The table below lists the volume per atom, density, effective electron mass and band gap of 14 crystals that contain sulfur, calculated with r2SCAN in VASP.

```
crystal         structure  volume per atom (Å³)  density (g/cm³)  electron mass (mₑ)  band gap (eV)
CsRbS              P4/nmm                39.858              3.5                 0.4          2.459
Mg5HgTe3S3           P3m1                28.419              3.9                 0.2          0.728
MgPb4Se2S3             Cm                26.140              7.0                 0.2          0.942
Cd5SeS4              Imm2                26.107              4.9                 0.1          1.330
CdPb3S4              Pmmm                25.080              7.1                 0.3          0.333
HfSnS4         I2_12_12_1                24.530              4.8                 0.3          0.871
ZnHgPbS3               C2                23.252              6.8                 0.5          0.818
Mg5HgS6              P3m1                23.155              3.1                 0.3          1.795
Ca2AgAu3Si2S8          P2                23.035              4.9                 0.3          1.343
Ag3SBr                R32                22.893              6.3                 0.2          0.762
AgHgAsS3               Cc                22.691              5.8                 0.6          1.492
ZnIn4CdS8           F-43m                22.421              4.7                 0.1          1.738
SiS2O6             P2_1/c                12.164              2.9                 2.0          5.942
Li2ZrSO6               R3                 9.173              4.2                 0.9          3.429
```

CdPb3S4 has the highest density in the set, at 7.1 g/cm³, while the lowest density belongs to SiS2O6, at 2.9 g/cm³. In this set, a higher density generally comes with a smaller band gap, although the relation is not strict. AgHgAsS3 goes against the trend when set beside Mg5HgTe3S3. Its density is higher, 5.8 g/cm³ against 3.9 g/cm³, while its band gap is larger, 1.492 eV against 0.728 eV. Averaged over the 3 crystals that contain lead, the density is 7.0 g/cm³. For the remaining crystals the mean is 4.5 g/cm³.